Using GPAW with HSE06@PBE, we computed maximum atomic spin moment and maximum gap near the Fermi level for 8 fluorine-doped crystals. The values follow. All crystal structures had been relaxed with PBEsol before these calculations.

| crystal | crystal structure | defect | max. spin moment of an atom (μB) | max. gap near the Fermi level (eV) |
|---|---|---|---|---|
| SiGeN2O | Cc | F-doped, cell of 30 atoms | 0.22 | 2.1 |
| GeO2 | P4_12_12 | F-doped, cell of 24 atoms | 0.22 | 2.6 |
| LiAsO3 | R-3 | F-doped, cell of 40 atoms | 0.24 | 2.9 |
| CsHSO4 | P2_1/c | F-doped, cell of 28 atoms | 0.24 | 3.3 |
| LaB2ClO4 | P-1 | F-doped, cell of 32 atoms | 0.15 | 3.8 |
| LaNbO4 | C2/c | F-doped, cell of 24 atoms | 0.45 | 4.0 |
| Y2TaNbO8 | C2 | F-doped, cell of 24 atoms | 0.49 | 4.2 |
| LiTaO3 | Cmcm | F-doped, cell of 30 atoms | 0.26 | 4.3 |

The maximum atomic spin moment spans from 0.15 μB for F-doped LaB2ClO4 to 0.49 μB for F-doped Y2TaNbO8. Broadly, a crystal with a larger maximum gap near the Fermi level also has a larger maximum atomic spin moment. One case against the tendency is F-doped LaB2ClO4 versus F-doped LiAsO3: maximum gap near the Fermi level 3.8 eV against 2.9 eV, but maximum atomic spin moment 0.15 μB against 0.24 μB, so the maximum atomic spin moment of F-doped LaB2ClO4 is smaller.